## Calculated formation energy, density of states near the Fermi level and mean nearest-neighbour distance for crystals of space group P2/m

For 9 crystals of space group P2/m, the formation energy, density of states near the Fermi level and mean nearest-neighbour distance were calculated with r2SCAN using the unnamed plane-wave code, and the results are collected in the table below. The mean atomic mass is determined by the formula and does not depend on the calculations. Bear in mind that these calculations say nothing about whether every crystal here can be synthesised. Some are known only as computed structures.

| crystal | mean atomic mass (u) | formation energy (eV/atom) | DOS within 0.2 eV of the Fermi level (states/eV per atom) | mean nearest-neighbour distance (Å) |
|---|---|---|---|---|
| ZrHfMo2N4 | 64.7 | -1.03 | 0.30 | 2.215 |
| ZrNbMo2N4 | 54.0 | -0.88 | 0.31 | 2.198 |
| HfTiMo2N4 | 59.3 | -1.06 | 0.33 | 2.173 |
| WMo3N4 | 66.0 | -0.43 | 0.44 | 2.166 |
| WMoN | 97.9 | -0.23 | 0.53 | 2.148 |
| AgW3 | 164.8 | 0.51 | 0.62 | 2.683 |
| MgNbMo2 | 77.3 | 0.22 | 0.68 | 2.705 |
| Nb3Ag | 96.6 | 0.16 | 0.75 | 2.699 |
| TiNbMo2 | 83.2 | -0.07 | 1.09 | 2.720 |

Of the crystals in the table, TiNbMo2 has the highest density of states near the Fermi level (1.09 states/eV per atom) and ZrHfMo2N4 the lowest density of states near the Fermi level (0.30 states/eV per atom). As the formation energy becomes higher, the density of states near the Fermi level mostly becomes higher too, with some exceptions.

The trend does not hold everywhere. Compare AgW3 and TiNbMo2, with a formation energy of 0.51 eV/atom and -0.07 eV/atom respectively. Although AgW3 has the higher formation energy, its density of states near the Fermi level of 0.62 states/eV per atom is lower than the 1.09 states/eV per atom found for TiNbMo2. For the 5 crystals that contain nitrogen, the mean density of states near the Fermi level comes to 0.38 states/eV per atom. For all other crystals it is 0.79 states/eV per atom.